## Computed electronic permittivity and density for crystals that contain nitrogen

We calculated the electronic permittivity and density of 9 crystals that contain nitrogen with PBEsol, using VASP 6.6.1, and the results are given below.

| crystal | electronic relative permittivity | density (g/cm³) |
|---|---|---|
| Sc2AlInN4 (I-4m2) | 8.60 | 5.448 |
| ScAlInN3 (C2/m) | 8.15 | 5.903 |
| Si3Ge3N8 (R-3m) | 6.06 | 5.387 |
| Al2InN3 (Cmc2_1) | 5.50 | 4.892 |
| SiN (Pnnm) | 5.35 | 2.783 |
| Ti2SiGeN4O2 (P1) | 4.88 | 3.210 |
| CuAg2SeC3S2N3 (Cm) | 4.19 | 3.345 |
| AlNO4 (P3_121) | 3.00 | 2.959 |
| KNO2 (Cm) | 2.10 | 1.918 |

Crystals with a higher electronic permittivity mostly had a higher density as well. One exception was SiN: its electronic permittivity was higher than that of CuAg2SeC3S2N3 (5.35 against 4.19), yet its density was lower (2.783 g/cm³ against 3.345 g/cm³). The mean density was 5.414 g/cm³ for the 3 crystals that contain indium, against 3.267 g/cm³ for the rest.